Computed mean nearest-neighbour distance, density of states near the Fermi level and formation energy of crystals of three elements

Calculated here with OFR2 in VASP: mean nearest-neighbour distance, density of states near the Fermi level and formation energy of 15 crystals of three elements, one row per crystal. Mean atomic mass comes from the chemical formula, not from the calculations.

```
crystal   structure  mean nearest-neighbour distance (Å)  DOS within 0.2 eV of the Fermi level (states/eV per atom)  mean atomic mass (u)  formation energy (eV/atom)
Hf2AlC         R-3m                               2.4353                                                      0.279                  99.0                       -0.76
InAuPd2      P4/mmm                               2.8201                                                      0.189                 131.2                       -0.45
MgSn2As2       R-3m                               2.7651                                                      0.252                  82.3                       -0.25
Zr2InN     P6_3/mmc                               2.4741                                                      0.407                  77.8                       -1.25
Ba3GaO        Pm-3m                               2.9021                                                      0.955                  99.5                       -1.23
LuPd2Sn     Heusler                               2.8698                                                      0.431                 126.6                       -0.86
MnAu2Sn     Heusler                               2.8655                                                      0.284                 141.9                       -0.03
BaNiCu2         R3m                               2.5417                                                      0.559                  80.8                       -0.03
V2InN      P6_3/mmc                               2.2225                                                      0.760                  57.7                       -0.74
AuPdSn4      P4/mmm                               2.8176                                                      0.379                 129.7                       -0.22
MgVN2      P6_3/mmc                               2.0644                                                      0.238                  25.8                       -1.19
Hf2InC     P6_3/mmc                               2.4711                                                      0.250                 121.0                       -0.84
V2CrFe      Heusler                               2.4706                                                      0.405                  52.4                       -0.17
MnPt2Sn     Heusler                               2.7608                                                      0.466                 141.0                       -0.37
InAg2Au      P4/mmm                               2.8867                                                      0.281                 131.9                       -0.11
```

Looking down the mean nearest-neighbour distance column, the values run from 2.0644 Å for MgVN2 to 2.9021 Å for Ba3GaO. On the whole, mean nearest-neighbour distance and mean atomic mass rise together. Where the mean nearest-neighbour distance is larger, the mean atomic mass is mostly higher too. An exception is Ba3GaO against MnPt2Sn. Its mean nearest-neighbour distance is larger (2.9021 Å against 2.7608 Å), yet its mean atomic mass is lower (99.5 u against 141.0 u). Although MgSn2As2 and MnPt2Sn hardly differ in mean nearest-neighbour distance (2.7651 Å versus 2.7608 Å), their mean atomic mass values, 82.3 u and 141.0 u, are clearly different.